For 12 crystals that contain carbon, the table gives the formation energy and density. These are calculated values, obtained with PBEsol in Quantum ESPRESSO 7.5. The mean atomic mass is fixed by the composition, so it is given here without any calculation.

\begin{tabular}{lrrr}
\hline
crystal & formation energy (eV/atom) & density (g/cm³) & mean atomic mass (u) \\
\hline
Hf3CN2 (C2/m) & -1.6928 & 13.65 & 96 \\
Ta4MoC5 (R-3m) & -0.5393 & 13.56 & 88 \\
Hf2CN (R-3m) & -1.5473 & 13.44 & 96 \\
WSiC2 (Pmc2\_1) & 0.3216 & 8.97 & 59 \\
Mo3B2C (Amm2) & -0.0922 & 8.27 & 54 \\
Nb2C (Pnma) & -0.5715 & 7.94 & 66 \\
Fe3NiC (Pm-3m) & 0.0751 & 7.85 & 48 \\
AgBC (P6\_3/mmc) & 0.3538 & 7.23 & 44 \\
Ti5Mo2C3N4 (Cm) & -1.2171 & 6.43 & 37 \\
SrGaCO2 (P4/mmm) & -0.6256 & 5.27 & 40 \\
ZnCdC2O6 (R32) & -1.4520 & 4.77 & 30 \\
Al2TeC (R3m) & 0.0707 & 4.24 & 48 \\
\hline
\end{tabular}

The formation energy ranges from −1.6928 eV/atom for Hf3CN2 up to 0.3538 eV/atom for AgBC. If we sort the crystals by formation energy, their density follows no clear pattern. The 3 crystals that contain nitrogen have a mean formation energy of −1.4857 eV/atom, the others one of −0.2733 eV/atom.